Density, band gap and volume per atom of crystals of space group Immm

Using TPSS as implemented in VASP, we computed the density, band gap and volume per atom of 6 crystals of space group Immm, and the table shows them side by side. One column stands apart: the mean atomic mass follows from the composition, not from the calculations.

| crystal | mean atomic mass (u) | density (g/cm³) | band gap (eV) | volume per atom (Å³) |
|---|---|---|---|---|
| Sn5SeS4 | 80.1 | 5.29 | 0.00 | 25.148 |
| Mg6SiSn2 | 45.7 | 3.09 | 0.00 | 24.589 |
| Sr2PdSe3 | 86.4 | 5.24 | 0.00 | 27.372 |
| Sr2PdO3 | 54.9 | 5.98 | 0.35 | 15.251 |
| ZrTi3O8 | 30.2 | 4.48 | 2.01 | 11.210 |
| HfTi3O8 | 37.5 | 5.60 | 2.02 | 11.117 |

A mean band gap of 1.46 eV for the 3 crystals that contain oxygen stands against 0.00 eV for all the others. In most rows, volume per atom and band gap pull in opposite directions: a larger volume per atom usually comes with a smaller band gap.